Using PET-MAD-S 1.6 as implemented in UPET 0.3.1, the mean nearest-neighbour distance and density of 15 crystals that contain germanium were calculated. The results are shown below. The mean atomic mass follows from the formula, so it is not a calculated result.

<table>
<tr><th>crystal</th><th>structure</th><th>mean nearest-neighbour distance (Å)</th><th>mean atomic mass (u)</th><th>density (g/cm³)</th></tr>
<tr><td>SiGeO4</td><td>C2</td><td>1.642</td><td>27</td><td>3.0</td></tr>
<tr><td>GeSnO4</td><td>I4_1md</td><td>1.905</td><td>43</td><td>6.6</td></tr>
<tr><td>GeSn3C4</td><td>R3m</td><td>2.037</td><td>60</td><td>6.3</td></tr>
<tr><td>Ge3Sn3N8</td><td>R-3m</td><td>2.037</td><td>49</td><td>7.1</td></tr>
<tr><td>Si6Ge5C</td><td>P3m1</td><td>2.268</td><td>45</td><td>3.9</td></tr>
<tr><td>TaGe2B</td><td>R3m</td><td>2.363</td><td>84</td><td>9.2</td></tr>
<tr><td>Si3Ge4</td><td>R3m</td><td>2.398</td><td>54</td><td>4.1</td></tr>
<tr><td>Si3Ge4Sn</td><td>P3m1</td><td>2.436</td><td>62</td><td>4.4</td></tr>
<tr><td>Ge7Sn3</td><td>Cm</td><td>2.535</td><td>86</td><td>5.4</td></tr>
<tr><td>Hf2NiPtGe2</td><td>P-4m2</td><td>2.559</td><td>126</td><td>11.7</td></tr>
<tr><td>HfGe</td><td>P-3m1</td><td>2.605</td><td>126</td><td>10.2</td></tr>
<tr><td>ZrTiGe2</td><td>Pmmn</td><td>2.656</td><td>71</td><td>6.7</td></tr>
<tr><td>Sr3Ge2As4</td><td>P2_1/c</td><td>2.673</td><td>79</td><td>4.7</td></tr>
<tr><td>LiAg5Ge2</td><td>Pm</td><td>2.827</td><td>86</td><td>8.5</td></tr>
<tr><td>GePb3Se4</td><td>Pm-3m</td><td>3.039</td><td>126</td><td>7.5</td></tr>
</table>

Hf2NiPtGe2 shows the highest density in the table (11.7 g/cm³), while the lowest belongs to SiGeO4 (3.0 g/cm³). The density and the mean atomic mass tend to rise together: a higher density usually comes with a higher mean atomic mass. Ge3Sn3N8 goes against this trend. Its density is higher than that of Sr3Ge2As4, 7.1 g/cm³ against 4.7 g/cm³. Yet its mean atomic mass is lower, 49 u against 79 u. Each atom of Sr3Ge2As4 takes up more room than one of Ge3Sn3N8 (27.6 Å³ against 11.5 Å³). Because density is mean atomic mass over volume per atom, this explains why Sr3Ge2As4 is less dense despite its heavier atoms. GeSnO4 and Si3Ge4Sn form a further exception. The density of GeSnO4 is higher (6.6 g/cm³ versus 4.4 g/cm³), while its mean atomic mass (43 u) is lower than that of Si3Ge4Sn (62 u). The lower density of Si3Ge4Sn compared with GeSnO4 comes from its volume per atom, 23.2 Å³ against 10.7 Å³. This outweighs the heavier atoms of Si3Ge4Sn, since density is simply mean atomic mass over volume per atom. The 4 crystals that contain silicon have a mean density of 3.9 g/cm³, and the others one of 7.6 g/cm³.